### Mean nearest-neighbour distance, density of states near the Fermi level and density computed for a set of crystals that contain silver

We calculated the mean nearest-neighbour distance, density of states near the Fermi level and density of 8 crystals that contain silver with PBEsol. The runs were done in VASP. The table below collects the results. Unlike the other columns, the mean atomic mass comes from the formula.

| crystal | structure | mean nearest-neighbour distance (Å) | DOS within 0.2 eV of the Fermi level (states/eV per atom) | density (g/cm³) | mean atomic mass (u) |
|---|---|---|---|---|---|
| AgAu4 | C2/m | 2.86 | 0.28 | 17.6 | 179 |
| Ag3W5 | C2/m | 2.62 | 0.71 | 16.1 | 155 |
| AgHg | CsCl type | 2.90 | 0.28 | 13.6 | 154 |
| Ni3CuAg2Sn2 | Pm | 2.57 | 0.48 | 9.9 | 87 |
| TbCoAgB2 | I-4m2 | 2.16 | 1.50 | 9.4 | 69 |
| Zr4CuAg | C2/m | 2.88 | 0.67 | 7.5 | 89 |
| Al2CuAg | P4mm | 2.66 | 0.37 | 6.3 | 56 |
| Al5Ag2 | R-3m | 2.78 | 0.35 | 5.1 | 50 |

Crystals with a higher mean atomic mass tend to have a higher density. The trend is not strict. An exception appears for Zr4CuAg and Ni3CuAg2Sn2. Their mean atomic masses are 89 u and 87 u, so the mean atomic mass of Zr4CuAg is higher. Their densities are 7.5 g/cm³ and 9.9 g/cm³, so the density of Zr4CuAg is lower. Although its atoms are heavier, Zr4CuAg is less dense than Ni3CuAg2Sn2. Its atoms take up more room, at 19.682 Å³ against 14.471 Å³ per atom. Density equals mean atomic mass over volume per atom. The larger volume of Zr4CuAg fully accounts for its lower density. Averaged over the 3 crystals that contain copper, the density is 7.9 g/cm³. The other crystals give a mean of 12.4 g/cm³. The density spans from 5.1 g/cm³ for Al5Ag2 to 17.6 g/cm³ for AgAu4.